The values below are volume per atom, density and band gap of 11 crystals that contain silicon, computed with AM05 as implemented in Quantum ESPRESSO. Unlike the other columns, the mean atomic mass comes directly from the formula, not from the calculations.

```json
[
  {"crystal": "Ir3Si", "structure": "Cu3Au type", "volume per atom (Å³)": 13.5, "density (g/cm³)": 18.5, "band gap (eV)": 0.00, "mean atomic mass (u)": 151},
  {"crystal": "HfPdSi", "structure": "half-Heusler", "volume per atom (Å³)": 18.1, "density (g/cm³)": 9.6, "band gap (eV)": 0.71, "mean atomic mass (u)": 104},
  {"crystal": "RuSi", "structure": "P2_13", "volume per atom (Å³)": 12.8, "density (g/cm³)": 8.4, "band gap (eV)": 0.23, "mean atomic mass (u)": 65},
  {"crystal": "Co4Si3Ge", "structure": "R3", "volume per atom (Å³)": 10.8, "density (g/cm³)": 7.6, "band gap (eV)": 0.00, "mean atomic mass (u)": 49},
  {"crystal": "TiNbSi2Ge2", "structure": "F222", "volume per atom (Å³)": 14.8, "density (g/cm³)": 6.4, "band gap (eV)": 0.00, "mean atomic mass (u)": 57},
  {"crystal": "Ti5Si3", "structure": "P6_3/mcm", "volume per atom (Å³)": 15.0, "density (g/cm³)": 4.5, "band gap (eV)": 0.00, "mean atomic mass (u)": 40},
  {"crystal": "Ca6SiSnO2", "structure": "P4/mmm", "volume per atom (Å³)": 21.2, "density (g/cm³)": 3.3, "band gap (eV)": 0.00, "mean atomic mass (u)": 42},
  {"crystal": "Si3N4", "structure": "P6_3/m", "volume per atom (Å³)": 10.5, "density (g/cm³)": 3.2, "band gap (eV)": 4.16, "mean atomic mass (u)": 20},
  {"crystal": "TiSiN2O", "structure": "P2_1", "volume per atom (Å³)": 14.2, "density (g/cm³)": 2.8, "band gap (eV)": 2.47, "mean atomic mass (u)": 24},
  {"crystal": "Si3P4", "structure": "I-43d", "volume per atom (Å³)": 18.0, "density (g/cm³)": 2.7, "band gap (eV)": 0.00, "mean atomic mass (u)": 30},
  {"crystal": "SiS2", "structure": "Fd-3m", "volume per atom (Å³)": 38.6, "density (g/cm³)": 1.3, "band gap (eV)": 0.00, "mean atomic mass (u)": 31}
]
```

Of all entries, Ir3Si has the highest density, 18.5 g/cm³, and SiS2 the lowest, 1.3 g/cm³. The mean atomic mass generally follows the density: a higher density mostly comes with a higher mean atomic mass. The tendency does not hold for Si3N4 and SiS2. With 3.2 g/cm³ against 1.3 g/cm³, Si3N4 leads in density, while its mean atomic mass of 20 u is lower than the 31 u of SiS2. The atoms of SiS2 take up more room than those of Si3N4, with 38.6 Å³ against 10.5 Å³ per atom. That is why it is less dense despite its heavier atoms, since density is mean atomic mass over volume per atom.